**Minimum optical phonon frequency, Debye temperature and formation energy for a set of crystals that contain indium**

Listed: minimum optical phonon frequency, Debye temperature and formation energy of 8 crystals that contain indium, computed with MACE-MPA-0 in MACE 0.3.16.

```
crystal,structure,min. optical phonon at Γ (cm⁻¹),elastic Debye temperature (K),formation energy (eV/atom)
In3SbAsP,Pm,34.3,207.4,-0.167
Ga2InAs2P,I-4m2,60.7,285.2,-0.311
InB4Sb4P,I-4,65.4,294.1,0.313
AlIn5P6,Cm,60.1,306.6,-0.289
InNi6Sn,P4/mmm,108.4,400.7,-0.119
AlGaInN3,P3m1,90.7,543.1,-0.563
TaInSi2O8,I-4m2,132.6,546.5,-2.633
ScInSi2O7,C2,124.2,577.7,-2.864
```

The highest minimum optical phonon frequency is found for TaInSi2O8 (132.6 cm⁻¹), the lowest for In3SbAsP (34.3 cm⁻¹). A tendency is seen: as the minimum optical phonon frequency rises, the Debye temperature mostly rises with it. The trend is not followed by Ga2InAs2P and AlIn5P6. The minimum optical phonon frequency of Ga2InAs2P is higher (60.7 cm⁻¹, against 60.1 cm⁻¹ for AlIn5P6), while the Debye temperature of Ga2InAs2P, at 285.2 K, is lower than the 306.6 K of AlIn5P6. Averaged over the 4 crystals that contain phosphorus, the minimum optical phonon frequency is 55.1 cm⁻¹. Over the remaining crystals it is 114.0 cm⁻¹.